Table of crystals of four elements with effective hole mass, density, volume per atom and effective electron mass

The numbers below are calculated, not measured: effective hole mass, density, volume per atom and effective electron mass for 8 crystals of four elements, obtained with PBE in the unnamed plane-wave code.

```
crystal	hole mass (mₑ)	density (g/cm³)	volume per atom (Å³)	electron mass (mₑ)
Si2Ge3SnN8 (R-3m)	0.69	5.9	10.171	0.334
Al2CuAuO4 (P-6m2)	0.50	7.2	10.874	0.656
HfSi4PbN8 (P1)	1.21	6.3	11.492	0.422
TaSn2SbO6 (I4/m)	0.39	7.2	14.659	0.373
Li2TaNbS6 (R3)	0.74	4.1	19.517	0.550
LuAgSeS (I4_1md)	0.54	7.2	22.738	0.198
Al2CuAgSe4 (I-4)	0.39	4.7	23.701	0.115
Al2CuAgSe4 (Pc)	0.40	4.7	23.707	0.115
```

In this set, Al2CuAgSe4 (Pc) has the largest volume per atom, 23.707 Å³, and Si2Ge3SnN8 the smallest, 10.171 Å³. On the whole, volume per atom and effective electron mass move in opposite directions here. Where the volume per atom is larger, the effective electron mass is usually smaller.

Compare Li2TaNbS6 with Si2Ge3SnN8. Although Li2TaNbS6 has the larger volume per atom, 19.517 Å³ against 10.171 Å³, its effective electron mass of 0.550 mₑ is larger than that of Si2Ge3SnN8, 0.334 mₑ. Among the 3 crystals that contain selenium, the mean volume per atom is 23.382 Å³. The remaining crystals give 13.343 Å³.